**Calculated change in volume per atom and maximum gap near the Fermi level of point defects in crystals that contain oxygen**

Each of the 16 point defects in crystals that contain oxygen below appears with its change in volume per atom and maximum gap near the Fermi level, computed with PBEsol in the unnamed code.

| crystal | crystal structure | defect | change in volume (%) | max. gap near the Fermi level (eV) |
|---|---|---|---|---|
| KNbO3 | P4mm | Mo-doped, cell of 30 atoms | -1.959 | 1.4 |
| Bi2O3 | P31c | Ge-doped, cell of 40 atoms | -0.700 | 0.4 |
| Hf3N2O3 | Cmcm | Nb-doped, cell of 32 atoms | -0.353 | 2.6 |
| SrSiO3 | cubic perovskite | K-doped, cell of 40 atoms | -0.100 | 3.0 |
| BaAl2O4 | P6_322 | Zn-doped, cell of 42 atoms | 0.793 | 3.7 |
| SrTi2PbO6 | Pmm2 | Nb-doped, cell of 40 atoms | 0.865 | 2.2 |
| MgCr2O4 | I4_1/amd | F-doped, cell of 28 atoms | 1.490 | 0.8 |
| In2O3 | R3m | Ce-doped, cell of 35 atoms | 2.126 | 0.8 |
| Ta2O5 | Pmmn | 5% Cl | 2.572 | 2.2 |
| Rb3As5O9 | P31m | Sn-doped, cell of 34 atoms | 3.904 | 2.7 |
| Al4SnO8 | C2/m | Cl-doped, cell of 39 atoms | 3.960 | 3.0 |
| TiO2 | I4_1/amd | Br-doped, cell of 30 atoms | 4.019 | 2.1 |
| ScGaCu2O4 | P-3m1 | Hg-doped, cell of 32 atoms | 4.318 | 0.9 |
| Cd2SiGeO6 | R3 | Sb-doped, cell of 40 atoms | 4.458 | 1.5 |
| SnO2 | rutile | 25% Na | 5.511 | 1.1 |
| AlAgO2 | R-3m | Pb-doped, cell of 28 atoms | 7.002 | 0.7 |

At 3.7 eV, the maximum gap near the Fermi level of Zn-doped BaAl2O4 is the largest in the table, while Ge-doped Bi2O3 has the smallest, 0.4 eV. In this set of crystals, the maximum gap near the Fermi level does not follow the change in volume per atom in any clear way.